For 10 crystals of space group P4mm that contain carbon I ran SevenNet-0 calculations in SevenNet. The table shows the resulting lattice parameter a, formation energy and density.

```
crystal    a (Å)  formation energy (eV/atom)  density (g/cm³)
TiCr2WC2    3.06                     -0.3953             9.14
TiTaCr2C2   3.11                     -0.5302             9.01
HfV3CN3     2.97                     -1.0421             8.15
Nb2Cr2CN    3.09                     -0.5810             7.73
HfTi3CN3    3.08                     -1.6059             7.52
TiCr2MoC2   3.04                     -0.3907             6.97
HfSi3CN3    2.89                     -0.4009             6.89
TiNbCr2C2   3.12                     -0.4907             6.75
TiVCr2C2    2.98                     -0.5187             5.94
Li2Be2CS    3.24                     -0.5249             2.12
```

I can't see any clear relation between the lattice parameter a and the formation energy in this table. I get a mean lattice parameter a of 2.98 Å for the 3 crystals that contain hafnium and 3.09 Å for all others. Calculations of this kind don't tell you whether all of these crystals can actually be made, and some of them exist only on paper.